I calculated the mean nearest-neighbour distance, work function and density of states near the Fermi level of 12 films with (010) faces with PBEsol, using SIESTA, and put the results in the table below.

| crystal | crystal structure | film | mean nearest-neighbour distance (Å) | work function (eV) | DOS within 0.2 eV of the Fermi level (states/eV per atom) |
|---|---|---|---|---|---|
| InPb(010) | C2/m | 3.4 Å | 3.16 | 3.78 | 0.6 |
| InCd3(010) | Immm | 5.5 Å | 2.95 | 3.94 | 0.4 |
| Al2CuAg2(010) | Immm | 5.9 Å | 2.64 | 4.17 | 0.4 |
| ZrTiNi2(010) | – | 10 Å, Ti at the surface | 2.49 | 3.41 | 1.2 |
| Ni2Pt(010) | P2_1/m | 5.3 Å | 2.43 | 4.55 | 1.9 |
| FeCo(010) | – | 10 Å, Fe at the surface | 2.40 | 4.66 | 0.9 |
| PtSi(010) | Pnma | 7.2 Å | 2.39 | 4.85 | 0.4 |
| NiPtGe2(010) | P2_1/m | 5.4 Å | 2.37 | 4.55 | 0.5 |
| TaNbCN(010) | Pmm2 | 11.0 Å | 2.14 | 3.34 | 0.4 |
| Sr2CuO3(010) | Immm | 4.0 Å | 2.07 | 3.11 | 0.7 |
| MgCu2O3(010) | Pmmn | 18.7 Å | 1.96 | 5.53 | 0.5 |
| Li2CuO2(010) | Immm | 3.7 Å | 1.90 | 2.84 | 0.7 |

Of all the entries, MgCu2O3(010) comes out with the largest work function (5.53 eV), while the smallest work function belongs to Li2CuO2(010) (2.84 eV). As far as I can tell, the work function doesn't follow the density of states near the Fermi level here, in either direction. Taking only the 3 crystals that contain platinum, the average work function is 4.65 eV. The remaining crystals average 3.86 eV.